Calculated values of Young's modulus, volume per atom and Poisson's ratio are reported here for 6 crystals that contain zirconium. They were obtained with VASP at the r2SCAN+rVV10 level.

\begin{tabular}{lrrrr}
\hline
crystal & structure & Young's modulus (GPa) & volume per atom (Å³) & Poisson's ratio \\
\hline
ZrHfO4 & I-4m2 & 119.7 & 14.027 & 0.3985 \\
ZrHg3 & Cu3Au type & 79.3 & 21.262 & 0.3682 \\
ZrSnO4 & P2\_1/c & 280.7 & 11.377 & 0.3065 \\
Ba2ZrPbO6 & I4/m & 183.6 & 15.120 & 0.2903 \\
ZrHfSn2Se4S4 & C2/m & 48.8 & 24.511 & 0.2564 \\
ZrHfSeS3 & P3m1 & 63.4 & 23.232 & 0.2207 \\
\hline
\end{tabular}

The Young's modulus and the volume per atom are inversely correlated in this set: a higher Young's modulus is mostly accompanied by a smaller volume per atom. A comparison of Ba2ZrPbO6 and ZrHfO4 runs against this tendency. Ba2ZrPbO6 has the higher Young's modulus of the two (183.6 GPa against 119.7 GPa), while its volume per atom (15.120 Å³) is larger than that of ZrHfO4 (14.027 Å³). The values of volume per atom span the interval between 11.377 Å³, for ZrSnO4, and 24.511 Å³, for ZrHfSn2Se4S4. Of the crystals listed, 3 contain oxygen. Their volume per atom averages 13.508 Å³, whereas the remaining crystals average 23.002 Å³.